Computed elastic constant C33, mean nearest-neighbour distance and formation energy of crystals of space group R-3m that contain bismuth

We calculated elastic constant C33, mean nearest-neighbour distance and formation energy for 10 crystals of space group R-3m that contain bismuth. The method was PET-MAD-S 1.6 and the program was UPET. The results are collected in the table below.

| crystal | C33 (GPa) | mean nearest-neighbour distance (Å) | formation energy (eV/atom) |
|---|---|---|---|
| CuBiBr4 | 27.4 | 2.56 | -0.5249 |
| CuBiCl4 | 33.0 | 2.43 | -0.7374 |
| Bi4TeSe3 | 40.7 | 3.08 | -0.1299 |
| MgSn2Bi2 | 52.9 | 3.07 | 0.0068 |
| GaInBi2 | 55.1 | 3.01 | 0.0989 |
| CaZrPd4Bi2 | 61.3 | 2.77 | -0.6172 |
| Zn6Bi3As | 74.6 | 2.62 | 0.1567 |
| Mg4GaBi | 77.8 | 2.77 | -0.2301 |
| Zn6AlBi | 105.8 | 2.64 | 0.1191 |
| GaBiN2 | 334.2 | 2.27 | 0.4703 |

Compare the columns for formation energy and elastic constant C33. Where the formation energy is higher, the elastic constant C33 is mostly higher too. The tendency does not hold everywhere. Take Bi4TeSe3 and CaZrPd4Bi2. The formation energy of Bi4TeSe3 is -0.1299 eV/atom and that of CaZrPd4Bi2 is -0.6172 eV/atom, so Bi4TeSe3 has the higher formation energy. Even so, the elastic constant C33 of Bi4TeSe3 is lower than that of CaZrPd4Bi2, 40.7 GPa compared with 61.3 GPa.

The formation energy is highest for GaBiN2 (0.4703 eV/atom) and lowest for CuBiCl4 (-0.7374 eV/atom). For the formation energy, a mean of 0.1130 eV/atom holds for the 3 crystals that contain gallium, and a mean of -0.2467 eV/atom for the others.